## Table of effective electron mass, mean nearest-neighbour distance and band gap: crystals that contain titanium

Using VASP and r2SCAN, the effective electron mass, mean nearest-neighbour distance and band gap were calculated for 8 crystals that contain titanium. The results are tabulated below.

```
crystal         structure  electron mass (mₑ)  mean nearest-neighbour distance (Å)  band gap (eV)
TiZnO3                R-3                 3.2                               1.9077           3.46
TiZnN2              I-42d                 0.7                               1.9547           1.98
Sc3Ti2N3O4          I-4m2                 0.8                               1.9835           0.82
SrHfTiPbO6          F-43m                 0.8                               2.1459           3.04
MgTiS3                 P1                 0.8                               2.3709           0.38
Ti2NiPtGe2          P-4m2                 0.9                               2.4762           0.42
HfTiS4             P2_1/m                 0.5                               2.4835           0.88
Ti4PdPt3Si2Sn2       Cmm2                 1.8                               2.5841           0.91
```

The largest effective electron mass in the table belongs to TiZnO3 (3.2 mₑ), and the smallest to HfTiS4 (0.5 mₑ). No clear relation between the band gap and the effective electron mass is apparent in this table.